Band gap and maximum atomic spin moment of sheets that contain phosphorus

Below are band gap and maximum atomic spin moment of 7 sheets that contain phosphorus. They come from LDA calculations run in GPAW.

| crystal | form | band gap (eV) | max. spin moment of an atom (μB) |
|---|---|---|---|
| MnSnP2Se4S2 | single layer | 0.49 | 3.922 |
| MnSnP2SeS5 | single layer | 0.59 | 3.953 |
| MnSnP2Se5S | single layer | 0.46 | 3.913 |
| CrPI | parallel, P over a hollow | 0.00 | 2.112 |
| MnSnP2S6 | single layer | 0.67 | 3.960 |
| MnSnP2Se6 | single layer | 0.47 | 3.902 |
| ZrVP2Cl2 | single layer | 0.00 | 0.694 |

On the whole, the band gap follows the maximum atomic spin moment upward. The tendency does not hold for MnSnP2Se5S and MnSnP2Se6. MnSnP2Se5S has a larger maximum atomic spin moment (3.913 μB vs. 3.902 μB). Its band gap is nonetheless smaller (0.46 eV vs. 0.47 eV).